### Calculated band gaps for crystals with the rock-salt structure that contain hydrogen

We ran LDA (VWN) calculations in FLEUR on 6 crystals with the rock-salt structure that contain hydrogen, and the table shows the resulting band gaps. Before these calculations, all structures were relaxed with PBEsol. Unlike the other columns, the mean atomic mass comes straight from the formula rather than from the calculations. Band gaps calculated with LDA (VWN) are usually smaller than measured ones.

| crystal | band gap (eV) | mean atomic mass (u) |
|---|---|---|
| RbH | 2.5 | 43.24 |
| CsH | 1.9 | 66.96 |
| NaH | 3.5 | 12.00 |
| CoH | 0.0 | 29.97 |
| LiH | 2.6 | 3.97 |
| KH | 3.1 | 20.05 |

Looking at the band gap, the values span from 0.0 eV for CoH to 3.5 eV for NaH. The band gap and the mean atomic mass broadly move in opposite directions here, with a larger band gap typically paired with a lower mean atomic mass. RbH and CoH break the pattern: RbH has the larger band gap of the two (2.5 eV versus 0.0 eV), and still its mean atomic mass (43.24 u) is higher than that of CoH (29.97 u). The series LiH 2.6 eV, NaH 3.5 eV, KH 3.1 eV, RbH 2.5 eV, CsH 1.9 eV replaces one element by the next heavier one in its group, but the band gap neither rises nor falls all the way.